**Films with (110) faces that contain tin, calculated band gap and electron affinity**

This record gives calculated band gap and electron affinity for 12 films with (110) faces that contain tin. The calculations were run in the unnamed code with r2SCAN.

| crystal | crystal structure | film | band gap (eV) | electron affinity (eV) |
|---|---|---|---|---|
| WSnO4(110) | I4_1md | 9.5 Å | 2.1 | 4.21 |
| BeSnAs2(110) | I-42d | 15.8 Å | 0.6 | 4.52 |
| BeSnP2(110) | – | 10 Å, P at the surface | 0.7 | 4.70 |
| Sn3TeSe3S2(110) | – | 8 Å, Te at the surface | 0.6 | 4.90 |
| SnSiO4(110) | C222_1 | 10.2 Å | 3.2 | 5.53 |
| Sn(110) | diamond | 9.5 Å, H-capped | 0.8 | 3.87 |
| Sr2SnO4(110) | Cmce | 5.2 Å | 2.7 | 1.94 |
| SnSeS(110) | Imma | 10.6 Å | 0.9 | 5.20 |
| SnPbO3(110) | Cmcm | 6.2 Å | 2.2 | 3.42 |
| HfTiNi2Sn2(110) | Pmn2_1 | 3.8 Å | 0.2 | 4.11 |
| Ba2Sn3O8(110) | C2/m | 11.4 Å | 2.6 | 2.54 |
| HfSnO4(110) | I4_1/amd | 9.6 Å | 2.6 | 4.89 |

The largest electron affinity in the table belonged to SnSiO4(110), at 5.53 eV, and the smallest to Sr2SnO4(110), at 1.94 eV. Across these crystals, the electron affinity gave no useful indication of the band gap. The electron affinity of Sn3TeSe3S2(110) (4.90 eV) was close to that of HfSnO4(110) (4.89 eV), while the band gap differed markedly, at 0.6 eV and 2.6 eV.